## Calculated defect formation energy, maximum shift of a host atom and density of states near the Fermi level of lithium interstitials

The table lists 12 lithium interstitials with their defect formation energy, maximum shift of a host atom and density of states near the Fermi level, calculated with PBEsol in VASP.

| crystal | crystal structure | defect | defect formation energy (eV) | max. shift of a host atom (Å) | DOS within 0.4 eV of the Fermi level (states/eV per atom) |
|---|---|---|---|---|---|
| NiAuO2 | P6_3/mmc | Li interstitial, cell of 33 atoms | −0.58 | 0.1 | 0.52 |
| Ga6PN5 | P3m1 | Li interstitial, cell of 37 atoms | 1.16 | 0.1 | 0.11 |
| Al3InC3 | P-6m2 | Li interstitial, cell of 29 atoms | −0.75 | 0.1 | 0.23 |
| Si3Ge2Sn2C3 | P3m1 | Li interstitial, cell of 31 atoms | 0.51 | 0.1 | 0.14 |
| Si4Ge2SnC3 | R3m | Li interstitial, cell of 31 atoms | 0.79 | 0.1 | 0.20 |
| Li2Si | R-3m | Li interstitial, cell of 25 atoms | −0.40 | 0.1 | 0.20 |
| WSiC2 | P3m1 | Li interstitial, cell of 33 atoms | 0.77 | 0.2 | 0.32 |
| YSb | rock salt | Li interstitial, cell of 33 atoms | 0.05 | 0.2 | 0.18 |
| Ga2PN | R3m | Li interstitial, cell of 29 atoms | 0.25 | 0.2 | 0.09 |
| In2PN | P3m1 | Li interstitial, cell of 37 atoms | −0.82 | 0.2 | 0.09 |
| LiTiS2 | P-3m1 | Li interstitial, cell of 37 atoms | −0.09 | 0.3 | 0.43 |
| TaMo2Si2C5 | P3m1 | Li interstitial, cell of 41 atoms | −0.05 | 0.7 | 0.46 |

The density of states near the Fermi level does not follow the defect formation energy in any clear way here. The defect formation energy of the Li interstitial in Ga6PN5, 1.16 eV, is the highest defect formation energy in the table. At the other end stands the Li interstitial in In2PN with −0.82 eV. All defects were taken as neutral. Their energies refer to atoms exchanged with the pure elements.